Calculated density of states near the Fermi level, change in volume per atom and substitution energy for point defects in crystals that contain palladium

Below are density of states near the Fermi level, change in volume per atom and substitution energy for 15 point defects in crystals that contain palladium. All numbers come from HSE06 calculations run in the unnamed plane-wave code.

```
crystal     crystal structure                      defect  DOS within 0.4 eV of the Fermi level (states/eV per atom)  change in volume (%)  substitution energy (eV)
PdTe                NiAs type   P-doped, cell of 32 atoms                                                        0.4                  -1.6                     0.740
BaZnPdSb2              P4/nmm   P-doped, cell of 30 atoms                                                        0.2                  -1.5                     0.502
ScPd6Sb                P4/mmm  Ga-doped, cell of 32 atoms                                                        0.3                  -1.0                    -0.454
AlPd                    P2_13  Ni-doped, cell of 32 atoms                                                        0.2                  -0.9                     0.965
TaPd3                  I4/mmm  Nb-doped, cell of 36 atoms                                                        0.3                   0.0                     0.261
Pd5SnP                 P4/mmm  Sb-doped, cell of 28 atoms                                                        0.3                   0.2                     0.588
V3Pd                    Pm-3n  Mo-doped, cell of 32 atoms                                                        0.9                   0.5                     0.372
Cu3Pd              Cu3Au type  Au-doped, cell of 32 atoms                                                        0.2                   0.5                     0.195
Ti2Pd                  I4/mmm  Nb-doped, cell of 27 atoms                                                        0.5                   0.5                     0.517
In3Pd2                  P-3m1  Pb-doped, cell of 30 atoms                                                        0.2                   0.9                     0.863
Pd2Si                   P-62m  As-doped, cell of 27 atoms                                                        0.1                   0.9                     0.644
Pd                        fcc  Zr-doped, cell of 27 atoms                                                        1.1                   1.2                    -5.243
NiCuPd4Sn2               Pmmm  Ag-doped, cell of 32 atoms                                                        0.3                   1.8                     0.519
NiPdGe                 P4/nmm  Sn-doped, cell of 24 atoms                                                        0.2                   2.2                     0.551
Mg2Pd3Si                 R-3m  Bi-doped, cell of 24 atoms                                                        0.2                   4.9                     1.444
```

For these entries, density of states near the Fermi level and change in volume per atom appear unrelated. For these neutral defects, energies are taken with atoms exchanged with the pure elements.